### Minimum direct gap, surface energy and electron affinity in films that contain aluminium

This entry collects minimum direct gap, surface energy and electron affinity for 8 films that contain aluminium. None of the values is measured: I calculated all of them in VASP 6.6.1 with r2SCAN.

```json
[
  {"crystal": "AlN(10-10)", "crystal structure": "wurtzite", "film": "8.1 Å", "minimum direct gap (eV)": 3.15, "surface energy (J/m²)": 2.420, "electron affinity (eV)": 2.7},
  {"crystal": "AlGaIn4N6(010)", "crystal structure": "Cm", "film": "15.3 Å", "minimum direct gap (eV)": 0.98, "surface energy (J/m²)": 1.674, "electron affinity (eV)": 4.3},
  {"crystal": "LaAlO3(11-20)", "crystal structure": "R-3c", "film": "5.4 Å", "minimum direct gap (eV)": 4.26, "surface energy (J/m²)": 1.361, "electron affinity (eV)": 1.8},
  {"crystal": "AlGa2AsP2(11-20)", "crystal structure": "P3m1", "film": "5.9 Å", "minimum direct gap (eV)": 0.83, "surface energy (J/m²)": 0.936, "electron affinity (eV)": 4.9},
  {"crystal": "NbAlO4(001)", "crystal structure": "C2/m", "film": "12.3 Å", "minimum direct gap (eV)": 3.79, "surface energy (J/m²)": 0.886, "electron affinity (eV)": 3.4},
  {"crystal": "Al2In2BP5(010)", "crystal structure": "Cm", "film": "3.8 Å", "minimum direct gap (eV)": 2.17, "surface energy (J/m²)": 0.594, "electron affinity (eV)": 3.7},
  {"crystal": "Al2SbAs(11-20)", "crystal structure": "R3m", "film": "4.2 Å", "minimum direct gap (eV)": 2.18, "surface energy (J/m²)": 0.555, "electron affinity (eV)": 3.6},
  {"crystal": "ZnAlAsSe(11-20)", "crystal structure": "R3m", "film": "4.0 Å", "minimum direct gap (eV)": 2.97, "surface energy (J/m²)": 0.518, "electron affinity (eV)": 3.1}
]
```

Of the crystals listed, LaAlO3(11-20) has the largest minimum direct gap, 4.26 eV, and AlGa2AsP2(11-20) the smallest, 0.83 eV. A larger electron affinity mostly goes with a smaller minimum direct gap in this table. Compare NbAlO4(001) and AlN(10-10). Although the electron affinity of NbAlO4(001) (3.4 eV) is larger than that of AlN(10-10) (2.7 eV), the minimum direct gap of NbAlO4(001) (3.79 eV) is larger than that of AlN(10-10) (3.15 eV).